## Phonon-limited electron mobility at 300 K and minimum direct gap for crystals of space group P-3m1

The data cover 9 crystals of space group P-3m1. Their phonon-limited electron mobility at 300 K and minimum direct gap were computed in VASP at the r2SCAN level. For the mobility, the bands were fitted to HSE06 in VASP, and the electron–phonon couplings come from a GGA in Quantum ESPRESSO. The column with the mean atomic mass comes from the formula alone.

| crystal | electron mobility at 300 K (cm²/(V s)) | mean atomic mass (u) | minimum direct gap (eV) |
|---|---|---|---|
| SrAg2Se2 | 327 | 92.3 | 0.97 |
| SrZn2P2 | 118 | 56.1 | 1.27 |
| SrCa2Sb2 | 43 | 82.3 | 2.20 |
| CaAl2C2 | 203 | 23.6 | 2.21 |
| SrCa2P2 | 31 | 45.9 | 2.28 |
| MgZn2O3 | 267 | 33.8 | 2.58 |
| SrCa2Te3 | 76 | 91.8 | 2.95 |
| SrCa2S3 | 65 | 44.0 | 3.51 |
| MgBe2N2 | 156 | 14.1 | 5.87 |

SrAg2Se2 has the highest phonon-limited electron mobility at 300 K, with 327 cm²/(V s). SrCa2P2 has the lowest, with 31 cm²/(V s). These data show no clear dependence of the minimum direct gap on the phonon-limited electron mobility at 300 K. A mean phonon-limited electron mobility at 300 K of 84 cm²/(V s) holds for the 5 crystals that contain calcium. The remaining crystals give a mean of 217 cm²/(V s).